## Calculated mean nearest-neighbour distance and formation energy of crystals that contain titanium

The table lists mean nearest-neighbour distance and formation energy for 9 crystals that contain titanium, calculated with SevenNet-l3i5 in SevenNet 0.13.0.

```
crystal,mean nearest-neighbour distance (Å),formation energy (eV/atom)
ZrHfTi2O8 (Cm),1.924,-3.24
Mg2TiSnO6 (P4mm),1.936,-2.24
TiSnO4 (I4_1/a),1.910,-2.20
TiCo4Mo (F-43m),2.485,-0.23
TiS (WC type),2.481,-1.50
Ti3NbAl2C2 (P-3m1),2.314,-0.73
Li4Ti2SiPbO10 (P-4m2),1.848,-2.30
Ti3Co2Si3 (Cmcm),2.364,-0.84
SrTi2SnO6 (Amm2),1.986,-2.70
```

No crystal in the table exceeds TiCo4Mo in mean nearest-neighbour distance (2.485 Å), and none falls below Li4Ti2SiPbO10 (1.848 Å). On the whole, the formation energy is higher for crystals whose mean nearest-neighbour distance is larger. Not every pair fits. Although the mean nearest-neighbour distance of SrTi2SnO6 is larger than that of TiSnO4 (1.986 Å, 1.910 Å), its formation energy, -2.70 eV/atom, is lower than the -2.20 eV/atom of TiSnO4. Likewise, ZrHfTi2O8 has a larger mean nearest-neighbour distance than Li4Ti2SiPbO10 (1.924 Å vs. 1.848 Å), while its formation energy is lower (-3.24 eV/atom vs. -2.30 eV/atom).